## Volume per atom, band gap and effective hole mass of crystals that contain gallium

Here we have 12 crystals that contain gallium, and for each one the volume per atom, band gap and effective hole mass were calculated with r2SCAN, using GPAW 26.7.0.

| crystal | structure | volume per atom (Å³) | band gap (eV) | hole mass (mₑ) |
|---|---|---|---|---|
| ScGaIn2O6 | R3 | 11.7 | 3.080 | 1.9 |
| GaInO3 | P6_3/mmc | 11.7 | 2.106 | 1.5 |
| Ga3Fe | P4_2/mnm | 15.6 | 0.616 | 1.4 |
| AlGaCu2Se2S2 | C2 | 20.2 | 1.302 | 0.5 |
| AlGa5N6 | P31m | 11.5 | 2.726 | 0.5 |
| AlGaInN3 | Imm2 | 12.4 | 1.601 | 0.4 |
| AlGaInP3 | Cm | 22.1 | 1.860 | 0.3 |
| GaCuSeS | Pmm2 | 20.3 | 0.495 | 0.3 |
| Al5GaAs6 | Cm | 22.9 | 1.807 | 0.2 |
| AlGa3AsP3 | R3m | 21.1 | 1.685 | 0.2 |
| Ga5InAs3P3 | P3m1 | 22.5 | 1.158 | 0.2 |
| GaAgTe2 | I-42d | 30.5 | 0.755 | 0.2 |

Looking across the table, a larger volume per atom tends to come with a smaller effective hole mass. The tendency does not hold for every pair. ScGaIn2O6 has the larger volume per atom (11.7 Å³ against 11.5 Å³ for AlGa5N6), yet its effective hole mass of 1.9 mₑ is larger than that of AlGa5N6, at 0.5 mₑ.